I calculated the outward shift of the neighbours, maximum shift of a host atom, maximum gap near the Fermi level and defect formation energy of 10 point defects in crystals that contain sulfur with LDA in CP2K, and the table below lists the results.

```
crystal      crystal structure                                                                  defect  mean outward shift of neighbours (Å)  max. shift of a host atom (Å)  max. gap near the Fermi level (eV)  defect formation energy (eV)
CdS                   wurtzite                                             S vacancy, cell of 35 atoms                                 -0.31                           0.64                                 1.5                         1.469
In4TeSe2S                 P3m1                              Se vacancy (site 1 of 2), cell of 31 atoms                                 -0.24                           0.24                                 0.2                         2.495
Cd4Hg2Se3S3                 Cm                              Cd vacancy (site 4 of 4), cell of 23 atoms                                 -0.23                           0.29                                 0.3                         3.233
Ga2SeS                  P6_3mc  Se vacancy, −1.5% biaxial strain in the (0001) plane, cell of 31 atoms                                 -0.20                           0.21                                 0.4                         2.603
Ge3Sn3Te5S                  P1                             Sn vacancy (next to 6 Te), cell of 23 atoms                                 -0.08                           0.42                                 0.4                         0.647
ZrSnSe2S2                 P3m1                                            Sn vacancy, cell of 23 atoms                                 -0.05                           1.07                                 0.4                         2.870
TiCdSb2S6                   R3                              Sb vacancy (site 2 of 2), cell of 29 atoms                                 -0.02                           0.26                                 0.7                         2.247
Al4Te2SeS                 P3m1                                      Se-on-S antisite, cell of 32 atoms                                  0.06                           0.06                                 0.7                         0.318
Cd4SeS3                   P3m1                        Se-on-S antisite (site 2 of 3), cell of 32 atoms                                  0.07                           0.10                                 0.6                         0.304
GaInS2                   P-6m2                                     In-on-Ga antisite, cell of 32 atoms                                  0.14                           0.16                                 0.9                         0.268
```

The defect formation energy ranges from 0.268 eV for the In-on-Ga antisite in GaInS2 to 3.233 eV for the Cd vacancy in Cd4Hg2Se3S3. There is a tendency for the maximum gap near the Fermi level to be smaller in crystals whose defect formation energy is higher, but it does not hold for every pair. The S vacancy in CdS does not fit this: its defect formation energy is higher than that of the Se-on-S antisite in Cd4SeS3 (1.469 eV against 0.304 eV), yet its maximum gap near the Fermi level is larger (1.5 eV against 0.6 eV).

These are neutral defects. Any atoms added or removed are exchanged with the pure elements.